Work function and density of states near the Fermi level of films that contain silver

Below are 7 films that contain silver with their work function and density of states near the Fermi level, all computed at the BLYP level using SIESTA 5.4.2. The structures had been relaxed beforehand with PBEsol.

| crystal | crystal structure | film | work function (eV) | DOS within 0.2 eV of the Fermi level (states/eV per atom) |
|---|---|---|---|---|
| AgAu2Pt3(010) | Amm2 | 4.2 Å | 4.672 | 1.1 |
| AgW3(111) | Cu3Au type | 6.9 Å | 4.547 | 1.3 |
| Ni2AgSn(110) | Heusler | 6.5 Å | 4.141 | 0.7 |
| CoAg(10-10) | R-3m | 3.9 Å | 4.137 | 1.7 |
| Cu2Ag3(0001) | – | 12 Å, Cu at the surface | 4.097 | 0.3 |
| Cu2AgSn(001) | Cmcm | 8.8 Å | 4.048 | 0.3 |
| Al2Ag3(0001) | – | 12 Å, Al at the surface | 3.539 | 0.3 |

On the whole, entries whose density of states near the Fermi level is higher also show a larger work function. Despite a density of states near the Fermi level of 1.7 states/eV per atom, higher than the 1.1 states/eV per atom of AgAu2Pt3(010), CoAg(10-10) has a work function of 4.137 eV, which is smaller than the 4.672 eV of AgAu2Pt3(010).